**Volume per atom, effective electron mass, formation energy and minimum direct gap of crystals of three elements**

For 8 crystals of three elements, the volume per atom, effective electron mass, formation energy and minimum direct gap were calculated with r2SCAN+D3(BJ) in GPAW 26.7.0 and collected in the table below.

```
crystal,volume per atom (Å³),electron mass (mₑ),formation energy (eV/atom),minimum direct gap (eV)
KGeI3 (cubic perovskite),40.36,0.075,-1.02,0.419
Al4Sb3As (P3m1),27.35,0.152,-0.29,0.768
GeSn2Se6 (P-31m),25.17,0.332,-0.34,1.033
Zn2CdS3 (P3m1),20.97,0.184,-0.95,2.011
Al4AsP3 (P3m1),20.90,0.332,-0.69,2.565
MgGeO3 (P4mm),11.11,0.265,-2.08,3.289
BaNa2S2 (P-3m1),26.68,0.659,-1.80,3.617
Cs2SnF6 (Fm-3m),20.70,0.673,-3.03,6.904
```

The crystals with the larger minimum direct gap generally also had the larger effective electron mass. An exception was MgGeO3: its minimum direct gap of 3.289 eV was larger than the 1.033 eV of GeSn2Se6, yet its effective electron mass, 0.265 mₑ, was smaller than that of GeSn2Se6, 0.332 mₑ. The largest effective electron mass was calculated for Cs2SnF6, at 0.673 mₑ, and the smallest effective electron mass for KGeI3, at 0.075 mₑ.